## Table of volume per atom, Young's modulus, bulk modulus and transverse speed of sound for crystals that contain zinc

The following table holds calculated volume per atom, Young's modulus, bulk modulus and transverse speed of sound for 8 crystals that contain zinc. We run all calculations with Stillinger-Weber in LAMMPS.

```
crystal        structure  volume per atom (Å³)  Young's modulus (GPa)  bulk modulus (GPa)  transverse speed of sound (km/s)
ZnCd7Se8            P3m1                26.985                     78                  55                               2.3
Zn6CdTe5Se2          R3m                27.384                     64                  60                               2.1
Zn4Cd2Te2SeS3         Cm                24.654                     83                  72                               2.5
Zn5TeS4            I-4m2                21.681                     73                  88                               2.4
Zn2Cd2TeSe3           Cm                26.534                     75                  60                               2.3
Zn5CdTe5S           P3m1                27.573                     60                  57                               2.0
ZnCd4HgS6             Pm                23.977                     88                  64                               2.6
Zn2Cd3HgS6          P3m1                23.047                     95                  76                               2.7
```

Crystals with a higher transverse speed of sound mostly have a higher Young's modulus as well. Compare Zn5TeS4 with ZnCd7Se8: Zn5TeS4 has the higher transverse speed of sound, 2.4 km/s against 2.3 km/s, while its Young's modulus of 73 GPa is lower than the 78 GPa of ZnCd7Se8. The table places Zn2Cd3HgS6 at one end of the transverse speed of sound range, with 2.7 km/s, and Zn5CdTe5S at the other, with 2.0 km/s.